# Crystals of space group P4/mmm: maximum atomic spin moment, density of states near the Fermi level and degree of spin polarisation near the Fermi level

The table below lists the maximum atomic spin moment, density of states near the Fermi level and degree of spin polarisation near the Fermi level of 7 crystals of space group P4/mmm, all calculated with revTPSS in VASP. Before these calculations, all structures were relaxed with PBE.

| crystal | max. spin moment of an atom (μB) | DOS within 0.2 eV of the Fermi level (states/eV per atom) | degree of spin polarisation (%) |
|---|---|---|---|
| AlCo2Cu | 0.7 | 1.17 | 69.81 |
| FeCo2SnC | 1.5 | 0.47 | 11.72 |
| AlFe2Co | 2.5 | 0.74 | 72.84 |
| InFePd6 | 3.4 | 0.72 | 17.47 |
| Mn2ZnCu | 3.5 | 0.80 | 50.55 |
| Mn2ZnAg | 3.5 | 0.85 | 63.04 |
| Mn2ZnAu | 3.7 | 0.52 | 37.57 |

The density of states near the Fermi level is highest for AlCo2Cu and lowest for FeCo2SnC, with values of 1.17 states/eV per atom and 0.47 states/eV per atom respectively. In general, the density of states near the Fermi level rises with the degree of spin polarisation near the Fermi level, though not in every case. The trend does not hold for AlFe2Co and Mn2ZnAg. Although the degree of spin polarisation near the Fermi level of AlFe2Co is higher (72.84 % compared with 63.04 %), its density of states near the Fermi level of 0.74 states/eV per atom is lower than the 0.85 states/eV per atom of Mn2ZnAg.